Calculated values of density, mean nearest-neighbour distance and formation energy for 12 crystals that contain aluminium follow. Method: SevenNet-0, program: SevenNet. The mean atomic mass is derived from the composition alone, not from the calculations.

| crystal | mean atomic mass (u) | density (g/cm³) | mean nearest-neighbour distance (Å) | formation energy (eV/atom) |
|---|---|---|---|---|
| AlSn (WC type) | 72.85 | 4.79 | 2.9332 | 0.17 |
| Al2CuAg (P3m1) | 56.34 | 6.08 | 2.6243 | -0.04 |
| AlMo (P2/m) | 61.47 | 6.45 | 2.6458 | -0.21 |
| Al2SbAs (Ima2) | 62.66 | 3.91 | 2.5272 | -0.32 |
| ScAl2GaAs4 (I4/mmm) | 58.54 | 4.97 | 2.6841 | -0.48 |
| Nb2AlC (R-3m) | 56.20 | 6.29 | 2.3660 | -0.55 |
| Al8CuIr2Ru (Cmmm) | 63.74 | 6.22 | 2.5306 | -0.57 |
| Al2Ga9InN12 (Cm) | 40.18 | 5.64 | 1.9463 | -0.62 |
| Al4Co3Ni (Im-3m) | 42.93 | 6.07 | 2.4804 | -0.64 |
| AlWS4 (C2/m) | 56.51 | 4.72 | 2.3121 | -0.67 |
| YScAl2N4 (Fmmm) | 30.48 | 4.60 | 2.1247 | -1.35 |
| AlB2BiO6 (C2) | 35.36 | 3.99 | 1.4885 | -2.35 |

The mean nearest-neighbour distance and the formation energy tend to increase together across the table. The trend breaks for ScAl2GaAs4 and Al2CuAg. Although the mean nearest-neighbour distance of ScAl2GaAs4 is larger, at 2.6841 Å against 2.6243 Å, its formation energy of -0.48 eV/atom is lower than the -0.04 eV/atom of Al2CuAg.

The calculations leave open whether all of these crystals can be made. A few exist only on paper.